**Maximum shift of a host atom and defect formation energy calculated for point defects in crystals that contain yttrium**

The 11 point defects in crystals that contain yttrium in the table below were treated with PET-MAD-S 1.6 in UPET, and their calculated maximum shift of a host atom and defect formation energy are listed.

```
crystal       crystal structure                                               defect  max. shift of a host atom (Å)  defect formation energy (eV)
YNbSi4                     Amm2                    Nb interstitial, cell of 31 atoms                          0.288                           0.8
LuYSe2F2                   R-3m                          F vacancy, cell of 23 atoms                          0.603                           5.2
YInN2                    P4/mmm                     Y interstitial, cell of 33 atoms                          2.867                           2.3
YSc2N3                     P2/m            N vacancy (site 2 of 4), cell of 23 atoms                          0.123                           4.2
YScTa2Ga4As4               C222                         Ta vacancy, cell of 23 atoms                          0.300                           2.1
YScInN3                    P3m1                   In-on-Y antisite, cell of 24 atoms                          0.043                           4.0
YTaBe2Si2                 P-3m1                    Be interstitial, cell of 25 atoms                          0.524                           1.7
YSc6InN8                   Cmmm    In-on-Sc antisite (site 2 of 3), cell of 32 atoms                          0.049                           4.5
YSc2In2N5                   R3m  N vacancy (next to 3 In and 3 Sc), cell of 29 atoms                          0.144                           2.4
LaYNi2C4                   Pmm2                   La-on-Y antisite, cell of 32 atoms                          0.130                           0.1
KYPt2P2                    Pmm2            P vacancy (site 1 of 2), cell of 23 atoms                          0.653                           2.0
```

The highest defect formation energy in the table is that of the F vacancy in LuYSe2F2 (5.2 eV), and the lowest is that of the La-on-Y antisite in LaYNi2C4 (0.1 eV). We find no evident correlation between the defect formation energy and the maximum shift of a host atom across these crystals. Only neutral defects are considered, and atoms are taken from or returned to the pure elements.